Results for films that contain arsenic (ionisation energy and minimum direct gap)

The table lists 7 films that contain arsenic with their ionisation energy and minimum direct gap. Every value comes from my HSEsol calculations in the unnamed code. Before these calculations I had relaxed the crystal structures with PBE.

```
crystal             crystal structure                     film  ionisation energy (eV)  minimum direct gap (eV)
GaInAs2(11-20)                    R3m                    4.2 Å                    5.65                    2.341
Al9SbAs2N6(100)                     –  10 Å, Sb at the surface                    5.64                    2.025
Ga3SbAs2(11-20)                  P3m1                    4.2 Å                    5.55                    2.129
AlGa2In2As5(11-20)                R3m                    8.4 Å                    5.47                    1.665
InAs(110)                 zinc blende                   19.6 Å                    5.23                    0.720
AlIn4Sb3As2(11-20)                R3m                    6.8 Å                    5.16                    1.042
GaIn2Sb2As(010)                    Cm                    9.0 Å                    5.09                    1.343
```

I get the largest minimum direct gap for GaInAs2(11-20) (2.341 eV) and the smallest minimum direct gap for InAs(110) (0.720 eV). I see a general trend: a larger minimum direct gap usually comes with a higher ionisation energy.

Compare GaIn2Sb2As(010) with InAs(110). The minimum direct gap of GaIn2Sb2As(010) is 1.343 eV, that of InAs(110) 0.720 eV, but the ionisation energy of GaIn2Sb2As(010), 5.09 eV, is lower than that of InAs(110), 5.23 eV. The 4 crystals that contain gallium have a mean minimum direct gap of 1.869 eV. For the others it is 1.262 eV.